For each of 6 sheets that contain tellurium, the workflow calculated the electron affinity, band gap and ionisation energy with LDA, using Quantum ESPRESSO. The results are collected in the following table. A prior relaxation with r2SCAN provided the crystal structures on which these calculations are based.

| crystal | electron affinity (eV) | band gap (eV) | ionisation energy (eV) |
|---|---|---|---|
| Al4GaInTe3Se3 | 3.97 | 1.8 | 5.7 |
| GaTe | 4.27 | 0.9 | 5.2 |
| HfTe2I2 | 4.43 | 1.1 | 5.5 |
| Pt2SnTe6 | 4.62 | 0.3 | 4.9 |
| YTe2I2 | 4.74 | 1.1 | 5.8 |
| LaTe2I2 | 4.77 | 1.1 | 5.9 |

Of the crystals in the table, LaTe2I2 has the highest ionisation energy, at 5.9 eV, and Pt2SnTe6 the lowest ionisation energy, at 4.9 eV. Across the table, crystals with a higher ionisation energy mostly have a larger band gap as well, although the link is not strict. One exception is LaTe2I2 compared with Al4GaInTe3Se3. Although the ionisation energy of LaTe2I2 is higher, at 5.9 eV against 5.7 eV, its band gap of 1.1 eV is smaller than the 1.8 eV of Al4GaInTe3Se3. If the crystals that contain iodine are taken separately, their 3 values of ionisation energy average 5.7 eV, whereas the others average 5.3 eV.